Maximum gap near the Fermi level and distance to the site's neighbours of tellurium-doped crystals

Calculations with PBE in Quantum ESPRESSO give the maximum gap near the Fermi level and distance to the site's neighbours of 8 tellurium-doped crystals, collected in the table below.

```json
[
  {"crystal": "Cd6Se5S", "crystal structure": "Cm", "defect": "Te-doped, cell of 36 atoms", "max. gap near the Fermi level (eV)": 0.534, "mean distance to neighbours (Å)": 2.824},
  {"crystal": "Al2SbAs", "crystal structure": "R3m", "defect": "Te-doped, cell of 28 atoms", "max. gap near the Fermi level (eV)": 0.538, "mean distance to neighbours (Å)": 2.737},
  {"crystal": "Al4Sb3P", "crystal structure": "P-43m", "defect": "Te-doped, cell of 32 atoms", "max. gap near the Fermi level (eV)": 0.819, "mean distance to neighbours (Å)": 2.761},
  {"crystal": "GaP", "crystal structure": "zinc blende", "defect": "Te-doped, cell of 32 atoms", "max. gap near the Fermi level (eV)": 1.287, "mean distance to neighbours (Å)": 2.692},
  {"crystal": "BaCa2AsP", "crystal structure": "P4mm", "defect": "Te-doped, cell of 30 atoms", "max. gap near the Fermi level (eV)": 1.639, "mean distance to neighbours (Å)": 3.107},
  {"crystal": "TlCl", "crystal structure": "rock salt", "defect": "Te-doped, cell of 32 atoms", "max. gap near the Fermi level (eV)": 1.823, "mean distance to neighbours (Å)": 3.323},
  {"crystal": "RbI", "crystal structure": "rock salt", "defect": "Te-doped, cell of 32 atoms", "max. gap near the Fermi level (eV)": 2.936, "mean distance to neighbours (Å)": 3.771},
  {"crystal": "BaClF", "crystal structure": "P4/nmm", "defect": "Te-doped, cell of 24 atoms", "max. gap near the Fermi level (eV)": 3.572, "mean distance to neighbours (Å)": 3.440}
]
```

Te-doped RbI tops the list for distance to the site's neighbours with 3.771 Å, while Te-doped GaP comes last with 2.692 Å. As a rule, distance to the site's neighbours and maximum gap near the Fermi level rise together in this table. Te-doped Cd6Se5S and Te-doped GaP go against this tendency. Te-doped Cd6Se5S has the larger distance to the site's neighbours (2.824 Å against 2.692 Å), yet its maximum gap near the Fermi level is smaller than that of Te-doped GaP: 0.534 eV compared with 1.287 eV. Split the table in two. The 3 crystals that contain phosphorus average 2.853 Å in distance to the site's neighbours, the remainder 3.219 Å.